**Distance to the site's neighbours and maximum gap near the Fermi level in point defects in crystals that contain titanium, calculated values**

Below are 10 point defects in crystals that contain titanium. The columns give their distance to the site's neighbours and maximum gap near the Fermi level. These values come from r2SCAN calculations in the unnamed plane-wave code.

```json
[
  {"crystal": "TiO2", "crystal structure": "P6_422", "defect": "5.56% F", "mean distance to neighbours (Å)": 1.941, "max. gap near the Fermi level (eV)": 3.790},
  {"crystal": "ZrHfTi2O8", "crystal structure": "Cmm2", "defect": "12.5% V", "mean distance to neighbours (Å)": 1.957, "max. gap near the Fermi level (eV)": 0.972},
  {"crystal": "SrTiO3", "crystal structure": "I4/mcm", "defect": "Pd-doped, cell of 40 atoms", "mean distance to neighbours (Å)": 1.983, "max. gap near the Fermi level (eV)": 1.484},
  {"crystal": "MgTi2O5", "crystal structure": "Cmcm", "defect": "Cu-doped, cell of 48 atoms", "mean distance to neighbours (Å)": 2.110, "max. gap near the Fermi level (eV)": 1.260},
  {"crystal": "TiZnO3", "crystal structure": "R3c", "defect": "Cd-doped, cell of 40 atoms", "mean distance to neighbours (Å)": 2.286, "max. gap near the Fermi level (eV)": 3.268},
  {"crystal": "Sr3Ti2O7", "crystal structure": "I4/mmm", "defect": "Se-doped, cell of 48 atoms", "mean distance to neighbours (Å)": 2.410, "max. gap near the Fermi level (eV)": 1.727},
  {"crystal": "PbTiO3", "crystal structure": "P4mm", "defect": "Ge-doped, cell of 40 atoms", "mean distance to neighbours (Å)": 2.570, "max. gap near the Fermi level (eV)": 1.900},
  {"crystal": "Ti2AlPt2P", "crystal structure": "R3m", "defect": "Au-doped, cell of 24 atoms", "mean distance to neighbours (Å)": 2.633, "max. gap near the Fermi level (eV)": 0.897},
  {"crystal": "BaSrHfTiO6", "crystal structure": "F-43m", "defect": "Y-doped, cell of 40 atoms", "mean distance to neighbours (Å)": 2.733, "max. gap near the Fermi level (eV)": 3.167},
  {"crystal": "BaTiO3", "crystal structure": "Amm2", "defect": "Rb-doped, cell of 40 atoms", "mean distance to neighbours (Å)": 2.886, "max. gap near the Fermi level (eV)": 2.716}
]
```

Knowing the maximum gap near the Fermi level does not help to predict the distance to the site's neighbours for these crystals. Rb-doped BaTiO3 has the largest distance to the site's neighbours in the table, at 2.886 Å. TiO2 with 5.56% F has the smallest, at 1.941 Å.